## Calculated mean nearest-neighbour distance and surface energy of films with (100) faces that contain oxygen

For 11 films with (100) faces that contain oxygen, the mean nearest-neighbour distance and surface energy were obtained from PET-OMAD-S+D3(BJ) calculations carried out with UPET 0.3.1, and the results are collected in the following table.

```
crystal,crystal structure,film,mean nearest-neighbour distance (Å),surface energy (J/m²)
Sr2HfTiO6(100),I4/m,11.2 Å,2.03,1.598
Mg2Sn3O8(100),C2/m,14.8 Å,2.01,0.872
HfO2(100),Pca2_1,5.2 Å,1.98,1.771
Sr2MgWO6(100),I4/m,5.6 Å,1.95,1.558
Mg3Zn2HgO6(100),C2,9.8 Å,1.94,1.454
SrCaTi2O6(100),I-42m,5.4 Å,1.94,1.388
CaTa2O6(100),P4_2/mnm,7.4 Å,1.94,1.290
Na3VO4(100),I-42m,12.5 Å,1.90,1.060
ScNbO4(100),Pmn2_1,6.8 Å,1.89,1.427
AlGaO3(100),C2/m,11.7 Å,1.84,1.080
SnSiO4(100),Pmn2_1,4.4 Å,1.74,2.116
```

In these data the mean nearest-neighbour distance shows no consistent dependence on the surface energy. At the upper end of the range of surface energies stands SnSiO4(100) with 2.116 J/m², and at the lower end Mg2Sn3O8(100) with 0.872 J/m².